**Minimum direct gaps for a set of crystals that contain silicon**

For 8 crystals that contain silicon, we calculated the minimum direct gaps with RPBE, using GPAW 26.7.0, and collect the results in the following table. We did not relax the structures again. They had already been relaxed with PBE. Unlike the other columns, the mean atomic mass does not come from the calculations but simply from the formula.

| crystal | minimum direct gap (eV) | mean atomic mass (u) |
|---|---|---|
| SiSn (P-6m2) | 0.193 | 73.40 |
| Si3Ge5 (Cm) | 0.273 | 55.93 |
| Si5Ge (Amm2) | 0.640 | 35.51 |
| HfSi2SnO8 (P3) | 3.459 | 40.11 |
| TiSi2SnO8 (P3) | 3.544 | 29.23 |
| TiSi2O6 (C222) | 4.021 | 22.23 |
| TiSi3O8 (C2) | 4.262 | 21.68 |
| SiO2 (P6_3/mmc) | 5.435 | 20.03 |

Of all entries, SiO2 shows the largest minimum direct gap, at 5.435 eV, while SiSn shows the smallest minimum direct gap, at 0.193 eV. Looking down the table, one sees that the mean atomic mass mostly runs opposite to the minimum direct gap: crystals with a larger minimum direct gap usually have a lower mean atomic mass. The trend does not hold for HfSi2SnO8 and Si5Ge. Although HfSi2SnO8 has the larger minimum direct gap of the two (3.459 eV against 0.640 eV), its mean atomic mass is higher than that of Si5Ge (40.11 u against 35.51 u). If the table is split into the 5 crystals that contain oxygen and the others, the mean minimum direct gap is 4.144 eV for the first group and 0.369 eV for the second.